### Crystals that contain gallium: density and band gap

I calculated the density and band gap of 7 crystals that contain gallium with revPBE+D3 in GPAW, and the table below lists the results. The mean atomic mass is fixed by the formula, so it is not part of the calculated results.

```
crystal	density (g/cm³)	band gap (eV)	mean atomic mass (u)
GaAlP2 (Pmc2_1)	3.17	1.5	39.66
GaSBr (Pmmn)	4.34	1.5	60.56
GaAlAs2 (Pmc2_1)	4.39	1.0	61.64
Ga2SeS (P6_3mc)	4.41	1.0	62.62
GaAlN2 (Pmc2_1)	4.61	2.9	31.18
GaN (wurtzite)	5.82	1.7	41.87
GaN (zinc blende)	5.82	1.6	41.87
```

On the whole the band gap falls as the mean atomic mass rises, with some exceptions. One exception is GaN (wurtzite): its mean atomic mass is higher than that of GaAlP2 (41.87 u against 39.66 u), yet its band gap is larger (1.7 eV against 1.5 eV). The series GaAlN2 2.9 eV, GaAlP2 1.5 eV, GaAlAs2 1.0 eV shows the band gap going down with each step down the group. The 3 crystals that contain nitrogen have a mean band gap of 2.1 eV, the others one of 1.2 eV. I expect these revPBE+D3 band gaps to be on the low side compared with measurements.